# Table of volume per atom and band gap on the k-point mesh for crystals of four elements

This table records the volume per atom and band gap on the k-point mesh calculated for 12 crystals of four elements. VASP was used with PBE+U throughout. Zero stands for any gap under 0.1 eV. The column of mean atomic mass was derived from the formulas alone.

```
crystal	mean atomic mass (u)	volume per atom (Å³)	gap on the k-point mesh (eV)
MnNi3B2O8 (Pmc2_1)	27.2	9.58	0.16
Li10CoSn3O12 (C2)	26.0	9.87	2.11
Li2V6TlO12 (P-3)	34.1	10.70	0.00
CdFeBO4 (Pnma)	34.7	11.03	2.47
Mn3Zn2InO8 (R-3m)	38.5	11.71	0.00
Sr2VFeO6 (I4/m)	37.8	12.02	1.51
Ni2WMoO8 (C2/m)	43.8	12.79	3.31
V2ZnNiO7 (C2)	30.7	13.96	2.56
BaLiMn2F11 (I4/mcm)	30.9	14.82	2.51
NaMnHg2F7 (Imma)	55.6	15.28	1.07
Cs2MgNiF6 (P4/mmm)	46.3	15.28	5.11
Ba2NiO3F (P4/nmm)	57.2	15.92	0.00
```

Where the mean atomic mass was higher, the volume per atom was usually larger too. The tendency did not hold for Mn3Zn2InO8 and BaLiMn2F11. Mn3Zn2InO8 had a mean atomic mass of 38.5 u and a volume per atom of 11.71 Å³, while BaLiMn2F11 had 30.9 u and 14.82 Å³, so the higher mean atomic mass came with the smaller volume per atom. In the comparison of CdFeBO4 with V2ZnNiO7, the tendency was broken as well. The mean atomic mass of CdFeBO4 was higher than that of V2ZnNiO7 (34.7 u against 30.7 u), but its volume per atom was smaller (11.03 Å³ against 13.96 Å³). The calculated volume per atom was largest for Ba2NiO3F (15.92 Å³) and smallest for MnNi3B2O8 (9.58 Å³).